### Computed formation energy, volume per atom and maximum atomic spin moment for crystals of space group P6/mmm

What follows are the calculated formation energy, volume per atom and maximum atomic spin moment of 16 crystals of space group P6/mmm. The method was PBE, and the program was VASP 6.6.1.

```
crystal,formation energy (eV/atom),volume per atom (Å³),max. spin moment of an atom (μB)
EuGe2,-0.528,23.62,6.51
ZrV6Si2Ge4,-0.468,14.86,0.00
HfNi6Si2Ge4,-0.437,13.11,0.00
BaAl9Ni2,-0.374,18.10,0.00
BaAl9Fe2,-0.324,18.21,0.00
SrGa9Co2,-0.322,17.78,0.00
LuNi5,-0.321,13.37,0.37
CaNi4B,-0.308,12.48,0.00
SrGa9Ni2,-0.301,18.30,0.00
Lu5Co19B2C4,-0.240,11.54,1.57
MnNi6Ge6,-0.221,13.27,3.42
KAl9Fe2,-0.190,18.18,0.00
TiCr6Ge6,-0.123,13.84,0.00
LuMn3CoC,-0.093,12.62,1.93
NaCo3Ge2,-0.018,14.58,0.74
CaAl6In3Fe2,-0.011,20.31,0.00
```

Sorting the crystals by volume per atom does not sort them by formation energy in any recognisable way.